**Crystals that contain nickel: calculated densities of states near the Fermi level**

Using VASP with r2SCAN+rVV10, we computed the densities of states near the Fermi level of 6 crystals that contain nickel, and the table reports the results. All structures used here were relaxed beforehand with PBEsol. The mean atomic mass needs no calculation, since it follows from the chemical formula alone.

```
crystal            mean atomic mass (u)  DOS within 0.2 eV of the Fermi level (states/eV per atom)
Ni3Au3Sn2 (Amm2)                    126                                                      0.562
NiSn (Pnma)                          89                                                      0.268
Ni2CuSn (Pmm2)                       75                                                      0.541
CoNi2Ge6 (I4/mmm)                    68                                                      0.293
Ni2Cu3 (C2/m)                        62                                                      0.749
Ni5Si3Ge2 (P2/m)                     52                                                      0.388
```

The density of states near the Fermi level ranges from 0.268 states/eV per atom for NiSn to 0.749 states/eV per atom for Ni2Cu3. No systematic connection between the density of states near the Fermi level and the mean atomic mass is apparent in these results.